Set: 13 crystals of space group P-3m1. Quantities: formation energy, shear modulus and density. Source: LDA calculations in Quantum ESPRESSO.

| crystal | formation energy (eV/atom) | shear modulus (GPa) | density (g/cm³) |
|---|---|---|---|
| Ba3Zn2Cd | -0.187 | 17 | 5.761 |
| CrWMo2N4 | -0.792 | 241 | 10.853 |
| MgPb2S3 | -0.895 | 35 | 6.654 |
| CdPb2S3 | -0.605 | 29 | 7.567 |
| Sc3Au2Pt | -0.980 | 41 | 11.284 |
| Hf2TaC3 | -0.945 | 221 | 13.765 |
| ScGaCu2O4 | -2.098 | 54 | 5.590 |
| Cd3Pd2 | -0.287 | 27 | 9.958 |
| ScAlCu2O4 | -2.447 | 61 | 5.015 |
| SrIn2H2 | -0.415 | 32 | 5.922 |
| Hf2TiC3 | -0.958 | 193 | 10.846 |
| Ba3ZnCd2 | -0.250 | 16 | 5.931 |
| ScInCu2O4 | -2.011 | 44 | 5.770 |

In most cases, where the formation energy is higher, the shear modulus is lower. Not all pairs follow the trend. CrWMo2N4 has a higher formation energy than ScInCu2O4 (-0.792 eV/atom vs. -2.011 eV/atom). Its shear modulus is higher, though: 241 GPa vs. 44 GPa. The shear modulus spans from 16 GPa for Ba3ZnCd2 to 241 GPa for CrWMo2N4.